Summary of density of states near the Fermi level and net spin moment per atom for crystals that contain copper

The table lists the density of states near the Fermi level and net spin moment per atom of 12 crystals that contain copper, calculated with PBEsol in Quantum ESPRESSO.

| crystal | DOS within 0.2 eV of the Fermi level (states/eV per atom) | net moment per atom (μB) |
|---|---|---|
| BaYFeCuO5 (P4mm) | 0.22 | 0.493 |
| Cr2GaCuSe6 (R3) | 0.34 | 0.436 |
| CoCu2SnSe4 (I-42m) | 0.54 | 0.306 |
| CoCu5 (P4/mmm) | 0.58 | 0.275 |
| MnCu2Sn (Ama2) | 0.69 | 0.673 |
| CoCu3 (P4/mmm) | 0.72 | 0.423 |
| Ca2NiCuO6 (P4/mmm) | 0.87 | 0.126 |
| CoNiCu (C2/m) | 0.91 | 0.754 |
| Co7Cu (C2/m) | 1.06 | 1.444 |
| Co4NiCu2Ir (P2/m) | 1.16 | 0.971 |
| Co3Cu2Pt (Cmmm) | 1.23 | 0.882 |
| CoNiCuRu (F-43m) | 1.31 | 0.970 |

At the ends of the range of the density of states near the Fermi level stand CoNiCuRu (1.31 states/eV per atom) and BaYFeCuO5 (0.22 states/eV per atom). On the whole, the density of states near the Fermi level is higher where the net spin moment per atom is larger, although the tendency is not strict. An exception is seen for BaYFeCuO5 and Ca2NiCuO6: BaYFeCuO5 has the larger net spin moment per atom of the two (0.493 μB against 0.126 μB), yet its density of states near the Fermi level is lower (0.22 states/eV per atom against 0.87 states/eV per atom). A mean density of states near the Fermi level of 0.94 states/eV per atom is obtained for the 8 crystals that contain cobalt, compared with 0.53 states/eV per atom for the rest.